Poisson's ratio, longitudinal speed of sound and lattice parameter a of crystals of the WC type

For 8 crystals of the WC type, Poisson's ratio, longitudinal speed of sound and lattice parameter a were computed at the PBE level with VASP 6.6.1, as listed below.

```
crystal,Poisson's ratio,longitudinal speed of sound (km/s),a (Å)
NbN,0.2223,8.596,2.96
HfS,0.2440,5.248,3.39
MgAl,0.3177,6.067,3.02
MgCd,0.3434,3.459,3.27
InP,0.3483,4.092,3.85
AgAu,0.3911,3.233,2.94
ZnCd,0.3999,2.838,2.91
CdAu,0.4017,2.805,3.15
```

Knowing the lattice parameter a of an entry says little about its Poisson's ratio in this table. NbN: lattice parameter a 2.96 Å, Poisson's ratio 0.2223. AgAu: lattice parameter a 2.94 Å, Poisson's ratio 0.3911. Close in lattice parameter a, far apart in Poisson's ratio. The lattice parameter a is largest for InP at 3.85 Å and smallest for ZnCd at 2.91 Å.